**Computed mean nearest-neighbour distance, formation energy and density across crystals that contain scandium**

This table holds calculated mean nearest-neighbour distance, formation energy and density for 10 crystals that contain scandium. The method was TPSS, and the program was VASP 6.6.1. The column of mean atomic mass needs no calculation. The formula fixes it.

```
crystal      structure  mean atomic mass (u)  mean nearest-neighbour distance (Å)  formation energy (eV/atom)  density (g/cm³)
ScAlO3             R3m                  24.0                                1.876                     -3.0879             3.93
Sc2GaInO6           R3                  37.0                                2.032                     -2.6552             5.29
ScGaO3             R32                  32.5                                2.009                     -2.7156             4.96
ScAlN2            R-3m                  25.0                                2.124                     -1.6013             4.17
ScN        zinc blende                  29.5                                2.120                     -1.6466             3.34
ScN           P6_3/mmc                  29.5                                2.154                     -1.8744             3.61
YScN2             R-3m                  40.5                                2.334                     -1.8784             5.14
ScGaN2            R-3m                  35.7                                2.180                     -1.0264             5.61
ScInN2            R-3m                  46.9                                2.282                     -0.8704             6.40
YScTa2O8            P2                  52.0                                1.978                     -3.2434             6.98
```

In most cases, where the mean atomic mass is higher, the density is higher. Compare ScN (zinc blende) and ScAlO3. ScN (zinc blende) has the higher mean atomic mass, 29.5 u against 24.0 u. Its density, 3.34 g/cm³, is still lower than the 3.93 g/cm³ of ScAlO3. The volume per atom is 14.67 Å³ for ScN (zinc blende) and 10.14 Å³ for ScAlO3. The extra room outweighs the heavier atoms. That is why ScN (zinc blende) is the less dense crystal. YScN2 and ScGaN2 are another exception. YScN2 has the higher mean atomic mass, 40.5 u against 35.7 u. Yet its density is lower, 5.14 g/cm³ against 5.61 g/cm³. YScN2 is less dense than ScGaN2, although its atoms are heavier. The reason is volume. The volume per atom of YScN2 is 13.06 Å³. For ScGaN2 it is 10.55 Å³. Density is mass over volume per atom. Of all entries, YScTa2O8 shows the highest density, 6.98 g/cm³. At the other end is ScN (zinc blende), with 3.34 g/cm³. ScAlN2 4.17 g/cm³, ScGaN2 5.61 g/cm³, ScInN2 6.40 g/cm³. Here one element moves down its group, and the density rises each time.